Calculated density of states near the Fermi level, elastic constant C33 and Young's modulus for a set of crystals of two elements

For each of 9 crystals of two elements, we calculated the density of states near the Fermi level, elastic constant C33 and Young's modulus with PBEsol, using VASP.

```
crystal,DOS within 0.2 eV of the Fermi level (states/eV per atom),C33 (GPa),Young's modulus (GPa)
AgW4 (I4/mmm),0.89,291,224
Cr3B2 (P4/mbm),0.77,547,530
Zr2Pd (I4/mmm),0.67,162,139
SrHg2 (P6/mmm),0.63,34,42
TaPd (P4/nmm),0.55,312,190
YGa2 (P6/mmm),0.42,96,142
PbTe (WC type),0.32,94,32
Ag3Pt (I4/mmm),0.30,181,119
VN (WC type),0.15,952,668
```

No clear relation between Young's modulus and density of states near the Fermi level shows up in this table. The density of states near the Fermi level ranges from 0.15 states/eV per atom for VN to 0.89 states/eV per atom for AgW4.